# Computed Young's modulus and lattice parameter a of selected crystals with the rock-salt structure

For 13 crystals with the rock-salt structure, the Young's modulus and lattice parameter a were calculated with PBEsol using VASP 6.6.1, and the results are given below.

| crystal | Young's modulus (GPa) | a (Å) |
|---|---|---|
| ScSe | 112.27 | 5.402 |
| CoS | 123.17 | 4.595 |
| PdO | 52.16 | 4.457 |
| NiH | 210.03 | 3.670 |
| GaN | 377.22 | 4.223 |
| TaAs | 126.28 | 5.211 |
| RbF | 37.70 | 5.610 |
| ZrSi | 127.30 | 5.344 |
| BaO | 97.46 | 5.533 |
| TlBr | 19.73 | 6.559 |
| SrO | 148.29 | 5.134 |
| GeSn | 55.52 | 5.703 |
| VB | 378.52 | 4.247 |

The Young's modulus of VB, 378.52 GPa, is the highest value in the table, and that of TlBr, 19.73 GPa, is the lowest. Crystals with a larger lattice parameter a mostly have a lower Young's modulus. ZrSi goes against this tendency: its lattice parameter a is larger than that of PdO (5.344 Å against 4.457 Å), yet its Young's modulus is higher (127.30 GPa against 52.16 GPa).